### Exercise: comparing maximum atomic spin moment, formation energy and band gap on the k-point mesh across crystals that contain oxygen

We start from a table of 14 crystals that contain oxygen. The columns give the maximum atomic spin moment, formation energy and band gap on the k-point mesh, which were obtained from PBE+U calculations run in VASP 6.6.1. Zero stands for any gap under 0.1 eV. Unlike the other columns, the mean atomic mass was not calculated with the method above but worked out from the formula.

| crystal | mean atomic mass (u) | max. spin moment of an atom (μB) | formation energy (eV/atom) | gap on the k-point mesh (eV) |
|---|---|---|---|---|
| Zn3FeCo3O8 (C2/m) | 37 | 4.23 | -1.422 | 0.00 |
| Mn3CrCu4O8 (R-3m) | 37 | 4.18 | -1.576 | 0.00 |
| NbMn3Ag2O8 (C2/m) | 43 | 3.99 | -1.823 | 0.00 |
| SrCrGeO5 (C2/c) | 37 | 2.40 | -2.461 | 0.17 |
| Mn2Co3CuO8 (R-3m) | 34 | 4.45 | -1.480 | 0.57 |
| NaLi3Mn4O8 (C2/m) | 24 | 3.86 | -2.088 | 0.58 |
| SrMn3Ge4O12 (Im-3) | 37 | 4.63 | -2.151 | 0.64 |
| V2MnSnO6 (P2_1/m) | 37 | 4.61 | -2.244 | 0.85 |
| VFeSnO6 (P4_2nm) | 36 | 4.30 | -2.004 | 0.88 |
| Ba2Co3O5 (Immm) | 53 | 2.58 | -1.909 | 1.61 |
| LiV2OF7 (Cm) | 23 | 1.03 | -2.980 | 1.98 |
| MgMn3NiO8 (R-3m) | 29 | 3.20 | -1.954 | 2.13 |
| Mg3AlFeO6 (R3m) | 23 | 4.31 | -2.795 | 2.22 |
| Rb3YV2O8 (P-3m1) | 41 | 0.00 | -2.729 | 3.40 |

Splitting the table helps here. The 4 crystals that contain vanadium average 1.78 eV in band gap on the k-point mesh, while the rest average 0.79 eV. Now compare band gap on the k-point mesh with formation energy. On the whole, the crystals with a larger band gap on the k-point mesh are the ones whose formation energy is lower. A departure from this is found for Ba2Co3O5 and SrCrGeO5. Although the band gap on the k-point mesh of Ba2Co3O5 is larger (1.61 eV versus 0.17 eV), its formation energy is higher (-1.909 eV/atom versus -2.461 eV/atom).